Computed elastic constant C33, minimum optical phonon frequency, estimated Vickers hardness and elastic constant C13 for a set of crystals that contain phosphorus

The following table lists 8 crystals that contain phosphorus together with their elastic constant C33, minimum optical phonon frequency, estimated Vickers hardness and elastic constant C13, values that were obtained from MACE-MPA-0 calculations carried out in MACE 0.3.16.

```
crystal	structure	C33 (GPa)	min. optical phonon at Γ (cm⁻¹)	estimated Vickers hardness (GPa)	C13 (GPa)
In2SbP	P3m1	95.8	45.98	3	30
In3As2P	I-4m2	75.7	56.18	3	49
In2AsP	P-4m2	79.9	65.13	4	51
Ga4In4As5P3	P3m1	124.2	24.93	4	33
GaIn6P7	R3	124.5	70.60	5	43
Ga5P4N	R3m	160.3	53.26	6	48
Al7As3P4	R3m	166.0	47.64	6	54
Al2PN	P-4m2	178.4	204.05	8	111
```

The mean estimated Vickers hardness is 4 GPa among the 5 crystals that contain indium and 7 GPa among those that do not. In most cases, a crystal whose estimated Vickers hardness is higher than that of another also has the higher elastic constant C33 of the two, though some pairs depart from this pattern. The comparison between In2AsP and In2SbP does not fit this picture. The estimated Vickers hardness of In2AsP is 4 GPa, higher than the 3 GPa of In2SbP, but the elastic constant C33 of In2AsP is lower, at 79.9 GPa compared with 95.8 GPa.